**Table of electron affinity and minimum direct gap for films with (100) faces**

Listed below are the electron affinity and minimum direct gap of 7 films with (100) faces. All values were calculated with LAK in VASP. Structural relaxation was carried out beforehand with LDA.

| crystal | crystal structure | film | electron affinity (eV) | minimum direct gap (eV) |
|---|---|---|---|---|
| Ag2Se(100) | Cmcm | 6.8 Å | 3.994 | 1.6 |
| IrSbS(100) | Pmn2_1 | 3.8 Å | 4.449 | 0.6 |
| GaIn2As3(100) | I-4m2 | 8.3 Å | 3.778 | 1.4 |
| Al2InSb2As(100) | I-4m2 | 8.6 Å | 3.911 | 1.2 |
| PbClF(100) | P4/nmm | 10.0 Å | 2.431 | 4.3 |
| HfSnO4(100) | Cmmm | 13.4 Å | 5.610 | 2.4 |
| ZrSi3O8(100) | Cmmm | 8.9 Å | 4.349 | 2.7 |

The data show no clear connection between the electron affinity and the minimum direct gap. In the table, the largest minimum direct gap belongs to PbClF(100) (4.3 eV) and the smallest minimum direct gap to IrSbS(100) (0.6 eV).